### Films that contain sulfur: calculated mean nearest-neighbour distance, electron affinity, minimum direct gap and ionisation energy

The table below gives mean nearest-neighbour distance, electron affinity, minimum direct gap and ionisation energy for 10 films that contain sulfur. All values were obtained from LDA calculations carried out in CP2K.

| crystal | crystal structure | film | mean nearest-neighbour distance (Å) | electron affinity (eV) | minimum direct gap (eV) | ionisation energy (eV) |
|---|---|---|---|---|---|---|
| Ti2SO3(101) | – | 10 Å, S at the surface | 1.887 | 5.800 | 1.554 | 7.29 |
| TiSnS4(110) | Imma | 10.0 Å | 2.357 | 5.469 | 0.763 | 6.23 |
| AlTlSeS(11-20) | R3m | 7.3 Å | 2.504 | 4.704 | 0.936 | 5.56 |
| GaInSeS(100) | Pmn2_1 | 3.9 Å | 2.448 | 4.581 | 1.267 | 5.62 |
| Zn3Hg2SeS4(010) | Imm2 | 7.9 Å | 2.322 | 4.377 | 1.000 | 5.38 |
| Sn2SeS(100) | Pmn2_1 | 4.1 Å | 2.636 | 4.344 | 0.925 | 5.03 |
| Zn7Al7As2P5S7(11-20) | – | 13 Å, As at the surface | 2.299 | 4.133 | 1.971 | 5.84 |
| Zn2SeS(11-20) | R3m | 5.8 Å | 2.284 | 3.806 | 2.190 | 5.83 |
| PbSnS2(110) | P4/mmm | 5.9 Å | 2.559 | 3.254 | 1.327 | 4.58 |
| LaSO(110) | Cmce | 8.1 Å | 2.191 | 1.849 | 1.966 | 3.67 |

As a rule, though not without exceptions, the crystals with the larger mean nearest-neighbour distances show the smaller minimum direct gaps. Compared with TiSnS4(110), PbSnS2(110) has a larger mean nearest-neighbour distance (2.559 Å versus 2.357 Å) but a minimum direct gap that is larger (1.327 eV versus 0.763 eV), contrary to the general tendency.